**Crystals of space group P3m1: band gaps**

This section reports band gaps of 9 crystals of space group P3m1, computed with HSE06@PBE in GPAW. The crystal structures had been relaxed with PBE before these calculations. Mean atomic masses follow from the formula of each crystal and are not results of the calculations.

| crystal | band gap (eV) | mean atomic mass (u) |
|---|---|---|
| ZrSi3O8 | 6.17 | 25.3 |
| Al3Ga2InN6 | 2.19 | 34.9 |
| Mg2PBr | 2.62 | 39.9 |
| Na3Li3Sb2 | 1.52 | 41.7 |
| Zn3CdS4 | 2.51 | 54.6 |
| ZnCd2S3 | 2.08 | 64.4 |
| Ca2CdHgS4 | 1.71 | 65.2 |
| ZnCdSe2 | 1.47 | 83.9 |
| ZnCd2TeSe2 | 1.22 | 96.0 |

In this table the band gap is largest for ZrSi3O8 and smallest for ZnCd2TeSe2, with values of 6.17 eV and 1.22 eV. In general, the mean atomic mass is lower where the band gap is larger. The relation is a tendency, not a rule. A counterexample is ZnCd2S3 against Na3Li3Sb2: its band gap is larger (2.08 eV against 1.52 eV), but its mean atomic mass of 64.4 u is higher than the 41.7 u of Na3Li3Sb2.